Films that contain nitrogen: calculated electron affinity, mean nearest-neighbour distance and ionisation energy

The following table gives calculated electron affinity, mean nearest-neighbour distance and ionisation energy for 8 films that contain nitrogen. The calculations used PBE and were carried out in VASP 6.6.1.

| crystal | crystal structure | film | electron affinity (eV) | mean nearest-neighbour distance (Å) | ionisation energy (eV) |
|---|---|---|---|---|---|
| Sc4Al3Ga2N9(10-10) | – | 8 Å, Ga at the surface | 5.15 | 1.965 | 5.254 |
| AlBN2(010) | Cm | 8.2 Å | 2.74 | 1.571 | 4.754 |
| Sc2BiN3(010) | Immm | 7.2 Å | 3.02 | 2.283 | 3.510 |
| Al2Ga2PN3(11-20) | P3m1 | 5.0 Å | 4.01 | 1.928 | 5.188 |
| YN(001) | rock salt | 22.1 Å | 3.07 | 2.407 | 3.243 |
| AlGaPN(11-20) | P3m1 | 7.0 Å | 3.78 | 1.995 | 5.246 |
| Al2GaP2N(100) | I-4m2 | 5.5 Å | 4.67 | 2.114 | 4.860 |
| BN(110) | zinc blende | 3.8 Å | 5.75 | 1.488 | 6.227 |

The highest ionisation energy in the table belongs to BN(110), and the lowest ionisation energy belongs to YN(001). In most rows, a larger electron affinity is paired with a higher ionisation energy. Treat this as a tendency, not a rule. YN(001) and AlBN2(010) go against this tendency. The electron affinity of YN(001) (3.07 eV) is larger than that of AlBN2(010) (2.74 eV), yet its ionisation energy (3.243 eV) is lower than the ionisation energy of AlBN2(010) (4.754 eV).